The table below gives bulk modulus, elastic constant C44 and Young's modulus for 10 crystals of space group R3m that contain nitrogen. All values were obtained from LDA calculations carried out in CP2K 2026.2.

```
crystal  bulk modulus (GPa)  C44 (GPa)  Young's modulus (GPa)
B2PN                    229     190.48                  464.3
GaBN2                   255     138.27                  358.8
BN                      140       6.06                  238.3
GaAlN2                  160      51.43                  229.8
MgGeN2                  144      59.53                  196.8
MgSnN2                  126      51.82                  163.9
Al2PN                   115      53.88                  152.3
AlSbPN                   86      48.96                  101.6
AlAsPN                   96      54.29                   75.7
AlInSbN                  76      24.35                   65.6
```

Among these crystals, B2PN has the highest Young's modulus, 464.3 GPa, and AlInSbN the lowest, 65.6 GPa. Crystals with a higher bulk modulus tend to have a higher Young's modulus as well, although the trend is not strict. An example that departs from the trend is GaBN2. Its bulk modulus of 255 GPa lies above the 229 GPa of B2PN, yet its Young's modulus is lower: 358.8 GPa against 464.3 GPa. A mean Young's modulus of 353.8 GPa is found for the 3 crystals that contain boron, compared with 140.8 GPa for the rest. It should be kept in mind that these calculations do not establish whether every crystal listed can be made. Some exist only on paper.